For 8 crystals that contain aluminium, the effective electron mass and minimum direct gap were calculated with vdW-DF-C09 using SIESTA and are given below. Prior to these calculations, the structures were relaxed with PBE. These results do not indicate whether every crystal listed can be made, and some of the crystals exist only on paper.

| crystal | electron mass (mₑ) | minimum direct gap (eV) |
|---|---|---|
| Al5GaInAs7 (Cm) | 0.080 | 1.133 |
| AlGaS3 (C2/m) | 0.192 | 1.354 |
| AlGaIn2O6 (P-6m2) | 0.211 | 1.780 |
| AlGaO3 (Cm) | 0.300 | 2.967 |
| AlInCu2O4 (P-3m1) | 0.480 | 1.159 |
| AlGaCu2O4 (P-3m1) | 0.487 | 1.922 |
| La2LuAlO6 (Pm) | 0.505 | 3.926 |
| LaYAl2O6 (R32) | 1.287 | 4.550 |

The effective electron mass ranges from 0.080 mₑ for Al5GaInAs7 to 1.287 mₑ for LaYAl2O6. Crystals with a larger minimum direct gap tend to have a larger effective electron mass as well. An exception is formed by AlGaIn2O6 and AlInCu2O4: AlGaIn2O6 has the larger minimum direct gap (1.780 eV against 1.159 eV), yet its effective electron mass is smaller (0.211 mₑ against 0.480 mₑ). The 5 crystals that contain gallium have a mean effective electron mass of 0.254 mₑ, against 0.757 mₑ for the remaining ones.